**Films that contain selenium: ionisation energy and band gap**

Values of ionisation energy and band gap for 7 films that contain selenium are given below. They were computed with CP2K using PBE+D4.

```
crystal            crystal structure                     film  ionisation energy (eV)  band gap (eV)
Bi2SeO2(101)                  I4/mmm                    7.5 Å                    4.76            1.7
Li4SeS(11-20)                   R-3m                    4.2 Å                    5.21            3.2
Cd3TeSe2(110)                      –  13 Å, Te at the surface                    5.24            0.9
Cd2HgSeS2(11-20)                P3m1                    4.2 Å                    5.72            1.8
CdSe(10-10)                 wurtzite                   11.2 Å                    5.74            1.2
Cd3Se2S(110)                       –   13 Å, S at the surface                    5.81            1.1
Li2In2SeS3(11-20)                  –   8 Å, Se at the surface                    6.28            2.2
```

- Of all entries, Li2In2SeS3(11-20) has the highest ionisation energy, at 6.28 eV, and Bi2SeO2(101) the lowest, at 4.76 eV.
- Band gap and ionisation energy show no clear relation in this table.
- Crystals that contain sulfur (4 entries) have a mean ionisation energy of 5.75 eV, the others one of 5.25 eV.